Point defects in crystals that contain oxygen: calculated maximum shift of a host atom, gap between filled and empty levels and outward shift of the neighbours

For this part of the work we calculated the maximum shift of a host atom, gap between filled and empty levels and outward shift of the neighbours of 9 point defects in crystals that contain oxygen, using PBEsol as implemented in the unnamed code, and the results are collected in the table below.

| crystal | crystal structure | defect | max. shift of a host atom (Å) | gap between filled and empty levels (eV) | mean outward shift of neighbours (Å) |
|---|---|---|---|---|---|
| LiLa2FeO6 | R-3 | Fe-on-Li antisite, cell of 40 atoms | 0.094 | 0.0 | -0.061 |
| ZrTi3O8 | P2 | O vacancy (site 1 of 4), cell of 23 atoms | 0.106 | 0.4 | 0.032 |
| Na2MoO4 | spinel | Na vacancy, cell of 27 atoms | 0.140 | 0.0 | 0.099 |
| GaIn3O6 | R3 | Ga-on-In antisite (site 1 of 3), cell of 40 atoms | 0.160 | 1.3 | -0.118 |
| AlGaO3 | C2/m | O vacancy (next to 1 Al and 3 Ga), cell of 29 atoms | 0.161 | 2.6 | -0.053 |
| Al2Ga2GeO8 | C2/m | O vacancy (next to 2 Al and 1 Ge), cell of 38 atoms | 0.215 | 2.2 | 0.018 |
| Al2Ga2SiO8 | C2/m | O vacancy (next to 1 Al and 2 Si), cell of 38 atoms | 0.285 | 2.6 | -0.057 |
| Sc2AlInO6 | R3 | O vacancy (site 1 of 2), cell of 39 atoms | 0.307 | 1.9 | 0.030 |
| SnO2 | P3_221 | O vacancy, cell of 26 atoms | 0.368 | 2.0 | -0.254 |

In most cases, the crystals whose maximum shift of a host atom is larger are also those whose gap between filled and empty levels is larger. The comparison between the O vacancy in Sc2AlInO6 and the O vacancy in AlGaO3 runs the other way. Although the maximum shift of a host atom of the O vacancy in Sc2AlInO6 is larger, at 0.307 Å against 0.161 Å, its gap between filled and empty levels is smaller, at 1.9 eV against 2.6 eV. The Ga-on-In antisite in GaIn3O6 and the O vacancy in AlGaO3 have almost the same maximum shift of a host atom (0.160 Å and 0.161 Å), yet their gap between filled and empty levels differs clearly, at 1.3 eV and 2.6 eV.